# Films that contain tin compared by ionisation energy and band gap

For 10 films that contain tin we give the ionisation energy and band gap. All values were computed with PBE0@PBE using GPAW 26.7.0. The crystal structures had previously been relaxed with PBE.

| crystal | crystal structure | film | ionisation energy (eV) | band gap (eV) |
|---|---|---|---|---|
| K2Sn2SbAs(11-20) | P3m1 | 4.3 Å | 3.805 | 1.9 |
| Li2SnN2(10-11) | P-3m1 | 5.1 Å | 4.805 | 2.5 |
| SnPbTeS(11-20) | R3m | 6.6 Å | 5.032 | 1.4 |
| CdSn2O3(100) | C2/m | 4.6 Å | 5.357 | 2.4 |
| SnS(110) | Pnma | 3.8 Å | 6.010 | 2.3 |
| Tl2CdSnTe4(100) | I-42m | 13.0 Å | 6.046 | 2.0 |
| SnS2(110) | I-42d | 6.5 Å | 7.741 | 3.4 |
| HfSnO4(001) | P2_1/c | 5.4 Å | 8.569 | 4.8 |
| GeSnO4(010) | P2_1/c | 9.9 Å | 9.284 | 3.2 |
| SnO2(100) | – | 7 Å, O at the surface | 9.609 | 3.6 |

- There is a general tendency for the band gap to increase with the ionisation energy.
- The tendency does not hold for Tl2CdSnTe4(100) and Li2SnN2(10-11). Although Tl2CdSnTe4(100) has the higher ionisation energy of the two (6.046 eV, 4.805 eV), its band gap of 2.0 eV is smaller than the 2.5 eV of Li2SnN2(10-11).
- Of all the entries, SnO2(100) has the highest ionisation energy, at 9.609 eV. The lowest is that of K2Sn2SbAs(11-20), at 3.805 eV.